Below are the lattice parameter a and formation energy for 8 crystals of space group P-62m that contain tellurium, calculated with SevenNet-0 as implemented in SevenNet 0.13.0. The mean atomic mass in the table is not a calculated result but follows directly from the formula.

```
crystal,a (Å),mean atomic mass (u),formation energy (eV/atom)
K5NaTe3,9.5804,66.8,-0.936
Lu8Te,8.9980,169.7,-0.259
Lu5Sc3Te,8.8326,126.4,-0.270
Lu3Sc5Te,8.6334,97.5,-0.305
Sc8Te,8.4883,54.1,-0.308
Zr6FeTe2,7.8357,95.4,-0.549
Zr6NiTe2,7.8063,95.7,-0.587
Ag4Te6CO,6.6128,102.1,0.207
```

Looking at the formation energy, the extremes are Ag4Te6CO at 0.207 eV/atom and K5NaTe3 at -0.936 eV/atom. On the whole, a higher mean atomic mass goes along with a higher formation energy in this set. This does not hold for Zr6NiTe2 and Sc8Te: the mean atomic mass of Zr6NiTe2 is higher (95.7 u compared with 54.1 u), but its formation energy is lower, -0.587 eV/atom against -0.308 eV/atom.